# Calculated values for point defects in crystals that contain tin, maximum atomic spin moment and maximum gap near the Fermi level

The following table gives calculated maximum atomic spin moment and maximum gap near the Fermi level for 11 point defects in crystals that contain tin. The calculations used PBE and were carried out in SIESTA. Keep in mind that the geometries come from an earlier relaxation with PBEsol.

```json
[
  {"crystal": "TiPtSn", "crystal structure": "half-Heusler", "defect": "Ti vacancy, cell of 23 atoms", "max. spin moment of an atom (μB)": 0.00, "max. gap near the Fermi level (eV)": 0.562},
  {"crystal": "SiGeSnN4", "crystal structure": "Cc", "defect": "Ga-doped, cell of 28 atoms", "max. spin moment of an atom (μB)": 0.15, "max. gap near the Fermi level (eV)": 1.813},
  {"crystal": "Mg2SiSnN4", "crystal structure": "C2", "defect": "Al-doped, cell of 32 atoms", "max. spin moment of an atom (μB)": 0.17, "max. gap near the Fermi level (eV)": 2.230},
  {"crystal": "SnPbB2O6", "crystal structure": "R-3", "defect": "B vacancy, cell of 39 atoms", "max. spin moment of an atom (μB)": 0.20, "max. gap near the Fermi level (eV)": 2.880},
  {"crystal": "ZnSnO3", "crystal structure": "R32", "defect": "Zn vacancy, cell of 39 atoms", "max. spin moment of an atom (μB)": 0.26, "max. gap near the Fermi level (eV)": 1.268},
  {"crystal": "MgSnO3", "crystal structure": "R-3", "defect": "Mg vacancy, cell of 39 atoms", "max. spin moment of an atom (μB)": 0.33, "max. gap near the Fermi level (eV)": 2.500},
  {"crystal": "MgCdSiSnO6", "crystal structure": "R3", "defect": "Au-doped, cell of 40 atoms", "max. spin moment of an atom (μB)": 0.48, "max. gap near the Fermi level (eV)": 0.914},
  {"crystal": "Mg2GeSnO6", "crystal structure": "R3", "defect": "Ge vacancy, cell of 39 atoms", "max. spin moment of an atom (μB)": 0.54, "max. gap near the Fermi level (eV)": 2.158},
  {"crystal": "Hf2SiSnO8", "crystal structure": "Imm2", "defect": "Hf vacancy (site 2 of 2), cell of 23 atoms", "max. spin moment of an atom (μB)": 0.59, "max. gap near the Fermi level (eV)": 1.968},
  {"crystal": "HfSnO4", "crystal structure": "Cmmm", "defect": "25% N, −0.8% biaxial strain in the (010) plane", "max. spin moment of an atom (μB)": 0.70, "max. gap near the Fermi level (eV)": 0.786},
  {"crystal": "Ti2CdSnO6", "crystal structure": "R3", "defect": "V-doped, cell of 40 atoms", "max. spin moment of an atom (μB)": 2.32, "max. gap near the Fermi level (eV)": 0.784}
]
```

The largest maximum atomic spin moment in the table belongs to V-doped Ti2CdSnO6, and the smallest maximum atomic spin moment belongs to the Ti vacancy in TiPtSn. Knowing the maximum atomic spin moment of a crystal in this set does not tell you much about its maximum gap near the Fermi level. Averaged over the 8 crystals that contain oxygen, the maximum atomic spin moment is 0.68 μB, compared with 0.11 μB for the remaining crystals.